## Point defects in crystals that contain arsenic, with calculated maximum shift of a host atom and outward shift of the neighbours

Here you will find 14 point defects in crystals that contain arsenic, each with its maximum shift of a host atom and outward shift of the neighbours. None of these values are measured. They come from PET-MAD-S 1.6 calculations run in UPET.

| crystal | crystal structure | defect | max. shift of a host atom (Å) | mean outward shift of neighbours (Å) |
|---|---|---|---|---|
| AlGaAsN | P3m1 | N vacancy, cell of 35 atoms | 0.49 | -0.5 |
| GaIn4As5 | R3m | In vacancy (site 1 of 4), cell of 29 atoms | 0.31 | -0.3 |
| Al2GaAs3 | P3m1 | As vacancy (next to 1 Al and 3 Ga), cell of 23 atoms | 0.57 | -0.1 |
| CaPd2As2 | I4/mmm | Pd vacancy, cell of 24 atoms | 0.13 | -0.1 |
| AlIn3SbAs3 | R3m | As-on-In antisite, cell of 32 atoms | 0.07 | 0.0 |
| GaAl3As4 | P2/m | Al-on-Ga antisite, cell of 32 atoms | 0.06 | 0.0 |
| Al4SbAsP2 | R3m | P-on-Al antisite (next to 1 As and 3 Sb), cell of 32 atoms | 0.08 | 0.0 |
| Ta2AsP | Imm2 | P vacancy, cell of 35 atoms | 0.06 | 0.0 |
| NbMoAs2 | P-3m1 | As-on-Nb antisite (site 2 of 2), cell of 32 atoms | 0.26 | 0.0 |
| SrAgAs | P6_3/mmc | As-on-Ag antisite, cell of 24 atoms | 0.08 | 0.1 |
| ZrHfSbAs | P6_3mc | Sb vacancy, cell of 31 atoms | 0.14 | 0.1 |
| AlGaInAs3 | P3m1 | In-on-Al antisite, cell of 24 atoms | 0.14 | 0.1 |
| AlInSbAs | P3m1 | Sb-on-Al antisite, cell of 36 atoms | 0.31 | 0.2 |
| AlGa3As2N2 | Cmm2 | Ga vacancy (site 2 of 2), cell of 31 atoms | 0.53 | 0.3 |

Averaging the maximum shift of a host atom over the 6 crystals that contain gallium gives 0.35 Å. The same average over the other crystals gives 0.14 Å. In this table the outward shift of the neighbours and the maximum shift of a host atom show no clear relation.